# Density, formation energy and mean nearest-neighbour distance of crystals of space group Im-3m, a worked exercise

We begin with a table of 11 crystals of space group Im-3m, giving the density, formation energy and mean nearest-neighbour distance of each as calculated with PET-OMat-S in the program UPET.

| crystal | density (g/cm³) | formation energy (eV/atom) | mean nearest-neighbour distance (Å) |
|---|---|---|---|
| Fe7Co | 8.1 | -0.02 | 2.4614 |
| Zn4Ni | 6.2 | -0.06 | 2.3995 |
| AlFe3Co4 | 7.7 | -0.19 | 2.4680 |
| Au5W3 | 18.6 | 0.69 | 2.8144 |
| Al12CuPt3 | 6.7 | -0.36 | 2.7596 |
| Ti5W3 | 10.1 | 0.08 | 2.7648 |
| MnFe4Co3 | 8.3 | 0.01 | 2.4514 |
| Ga7Pd3 | 7.5 | -0.41 | 2.6207 |
| Al4Ni3Ru | 6.4 | -0.68 | 2.5285 |
| Al7Pd3 | 5.0 | -0.55 | 2.5717 |
| In7Pd3 | 8.4 | -0.38 | 2.8253 |

As a general tendency, where the formation energy is higher, the density is higher too. Compare Zn4Ni with Ga7Pd3. The formation energy of Zn4Ni is higher (-0.06 eV/atom against -0.41 eV/atom), while its density is lower (6.2 g/cm³ against 7.5 g/cm³). Likewise, Fe7Co has a higher formation energy than In7Pd3 (-0.02 eV/atom and -0.38 eV/atom respectively), while its density is lower (8.1 g/cm³ and 8.4 g/cm³). Averaged over the 4 crystals that contain aluminium, the density comes to 6.5 g/cm³, compared with 9.6 g/cm³ for the rest. Consider the crystals that differ only in one element taken from the same group: Al7Pd3 5.0 g/cm³, Ga7Pd3 7.5 g/cm³, In7Pd3 8.4 g/cm³. The density rises at each step down the group. No crystal in the table exceeds the density of Au5W3, which is 18.6 g/cm³, and none falls below that of Al7Pd3, which is 5.0 g/cm³.